**Crystals of space group P-6m2: mean nearest-neighbour distance and density of states near the Fermi level**

Below are 11 crystals of space group P-6m2. We calculated their mean nearest-neighbour distance and density of states near the Fermi level with rVV10, using the unnamed plane-wave code.

| crystal | mean nearest-neighbour distance (Å) | DOS within 0.2 eV of the Fermi level (states/eV per atom) |
|---|---|---|
| ScB3N4 | 1.6634 | 0.2 |
| CrReS4 | 2.3768 | 0.6 |
| MoBrN | 2.3862 | 0.9 |
| OsBrN | 2.4145 | 0.9 |
| TaFeSe2S2 | 2.4684 | 0.7 |
| RePBr | 2.5659 | 0.9 |
| RuPBr | 2.5719 | 0.7 |
| NbMoSe4 | 2.6048 | 0.5 |
| TaCoTe2Se2 | 2.6140 | 0.8 |
| ReAsBr | 2.6486 | 1.0 |
| HgGeSe2 | 2.6600 | 0.3 |

In this table, mean nearest-neighbour distance and density of states near the Fermi level show no clear relation.